Density of states near the Fermi level, Fermi velocity and lattice parameter c of crystals of the WC type that contain copper

Below are 6 crystals of the WC type that contain copper with their density of states near the Fermi level, Fermi velocity and lattice parameter c. All values were calculated with PBE using VASP.

| crystal | DOS within 0.2 eV of the Fermi level (states/eV per atom) | mean Fermi velocity (×10⁵ m/s) | c (Å) |
|---|---|---|---|
| CuRu | 1.278 | 3.57 | 4.3792 |
| TaCu | 0.652 | 4.72 | 4.6215 |
| TiCu | 1.183 | 2.73 | 4.5801 |
| ZrCu | 0.970 | 3.38 | 4.4269 |
| CuPt | 0.426 | 7.43 | 4.3632 |
| NbCu | 0.844 | 4.81 | 4.6818 |

Of all the entries, CuRu has the highest density of states near the Fermi level, at 1.278 states/eV per atom. The lowest density of states near the Fermi level, 0.426 states/eV per atom, is found for CuPt. As a tendency, a higher density of states near the Fermi level goes with a lower Fermi velocity. For CuRu and TiCu the order is different: CuRu has the higher density of states near the Fermi level (1.278 states/eV per atom versus 1.183 states/eV per atom), while its Fermi velocity (3.57 ×10⁵ m/s) is higher than that of TiCu (2.73 ×10⁵ m/s).